**Density, elastic constant C13 and volume per atom across crystals that contain magnesium**

The density, elastic constant C13 and volume per atom below are computed values. We got them with MACE-MPA-0+D3(BJ) in MACE 0.3.16, for 14 crystals that contain magnesium.

| crystal | density (g/cm³) | C13 (GPa) | volume per atom (Å³) |
|---|---|---|---|
| Mg2Zn3O5 (I-4m2) | 4.5 | 117 | 12.030 |
| Mg2GeSnO6 (R3) | 5.3 | 113 | 10.474 |
| MgSiO3 (R32) | 3.8 | 109 | 8.737 |
| Mg2TiGeO6 (R3) | 4.4 | 82 | 10.114 |
| Li2MgTa2O7 (I4/mmm) | 6.0 | 70 | 11.757 |
| Mg3ZnSi2O8 (P-3m1) | 3.6 | 65 | 10.580 |
| Mg2Pb3SeS4 (R3m) | 6.4 | 48 | 22.911 |
| Mg2Cd4SeS5 (P3m1) | 4.1 | 40 | 24.846 |
| MgZn4Te5 (R3m) | 5.2 | 32 | 29.530 |
| Mg2Zn4Te3Se3 (P3m1) | 4.8 | 30 | 26.844 |
| Mg2PBr (P-6m2) | 2.8 | 28 | 23.706 |
| CaMgPI (R3m) | 3.6 | 26 | 25.683 |
| Cs2MgS2O6 (R-3m) | 4.0 | 26 | 16.784 |
| MgSn3O4 (I4mm) | 5.3 | 23 | 17.558 |

Which crystal has the highest elastic constant C13? That's Mg2Zn3O5, at 117 GPa. The lowest belongs to MgSn3O4, at 23 GPa. The elastic constant C13 and the volume per atom mostly pull in opposite directions. The crystals with the higher elastic constant C13 tend to have the smaller volume per atom. The trend isn't perfect. Compare MgZn4Te5 with MgSn3O4. Elastic constant C13: 32 GPa and 23 GPa. Volume per atom: 29.530 Å³ and 17.558 Å³. So MgZn4Te5 has the higher elastic constant C13, but its volume per atom is larger. Average the elastic constant C13 over the 8 crystals that contain oxygen. You get 76 GPa. Over the rest, 34 GPa.

We cannot tell from these calculations whether each crystal can actually be made. Some exist only on paper.